VASP was used to compute the minimum direct gap and effective electron mass of 13 crystals that contain aluminium with PBEsol. The table collects the results.

| crystal | structure | minimum direct gap (eV) | electron mass (mₑ) |
|---|---|---|---|
| LaScAl2O6 | P2_1/c | 3.47 | 0.570 |
| La3YAl4O12 | Im-3m | 3.32 | 0.504 |
| Al4GaN5 | R3m | 3.15 | 0.378 |
| Al2Ga2GeO8 | C2/m | 3.02 | 0.335 |
| YAlGa2O6 | Cm | 2.97 | 0.322 |
| HfAl2SnO6 | R3 | 2.96 | 0.775 |
| Zn2Al3InO8 | R-3m | 2.90 | 0.298 |
| YAlN2 | P-4m2 | 2.17 | 0.287 |
| Y3AlInN5 | Cm | 1.57 | 0.403 |
| YAlInN3 | Imm2 | 1.37 | 0.167 |
| Al4SbAs3 | Pmm2 | 0.78 | 0.201 |
| AlGaIn4N6 | P3 | 0.42 | 0.068 |
| YScAl2N4 | P4/mmm | 0.37 | 0.263 |

At the top for minimum direct gap stands LaScAl2O6, with 3.47 eV. At the bottom stands YScAl2N4, with 0.37 eV. The effective electron mass and the minimum direct gap tend to rise together. Where the effective electron mass is larger, the minimum direct gap is usually larger too. HfAl2SnO6 and Al4GaN5 go against the trend. The effective electron mass is 0.775 mₑ for HfAl2SnO6 and 0.378 mₑ for Al4GaN5. But the minimum direct gap is 2.96 eV for HfAl2SnO6 and 3.15 eV for Al4GaN5, so it is smaller for HfAl2SnO6. Group the crystals by whether they contain oxygen. The 6 that do have a mean minimum direct gap of 3.11 eV. The others have 1.40 eV.